PBE calculations in CP2K give the defect formation energy and density of states near the Fermi level of the 14 point defects in crystals that contain strontium listed here.

```
crystal,crystal structure,defect,defect formation energy (eV),DOS within 0.4 eV of the Fermi level (states/eV per atom)
Sr2CuO3,Immm,"Sr vacancy, cell of 29 atoms",5.54,0.152
SrCaRu2O6,Amm2,"O vacancy (site 4 of 4), cell of 29 atoms",3.42,0.712
BaSrNb2O6,P4/mmm,"Ba-on-Nb antisite, cell of 30 atoms",3.25,0.195
SrNi2As2,I4/mmm,"Ni-on-As antisite, +3% biaxial strain in the (001) plane, cell of 25 atoms",1.70,0.679
SrPd2Ge2,I4/mmm,"Ge vacancy, cell of 24 atoms",1.70,0.525
SrPd2As2,P4/nmm,"Pd-on-As antisite (5-fold site), cell of 30 atoms",1.46,0.493
BaSrPd4As4,C2/m,"As vacancy (site 1 of 2), cell of 29 atoms",1.40,0.468
SrAg2,Imma,"Sr vacancy, cell of 23 atoms",1.37,0.353
SrPd2,cubic Laves,"N interstitial, cell of 25 atoms",1.30,0.469
Sr3Hg2,P4/mbm,"Sr vacancy (4-fold site), cell of 29 atoms",0.84,0.835
SrAl4,I4/mmm,"Al vacancy (4-fold site), cell of 24 atoms",0.78,0.327
SrPt2,cubic Laves,"O interstitial, cell of 25 atoms",-0.27,0.548
Sr3Mg3N4,P2/m,"H interstitial, cell of 31 atoms",-0.38,0.092
BaSrAl7Ge,P4mm,"O interstitial, cell of 31 atoms",-4.06,0.309
```

The density of states near the Fermi level is highest for the Sr vacancy in Sr3Hg2 and lowest for the H interstitial in Sr3Mg3N4, at 0.835 states/eV per atom and 0.092 states/eV per atom. The defect formation energy does not follow the density of states near the Fermi level in any clear way here. All defects are neutral. Their energies assume that atoms are exchanged with the pure elements.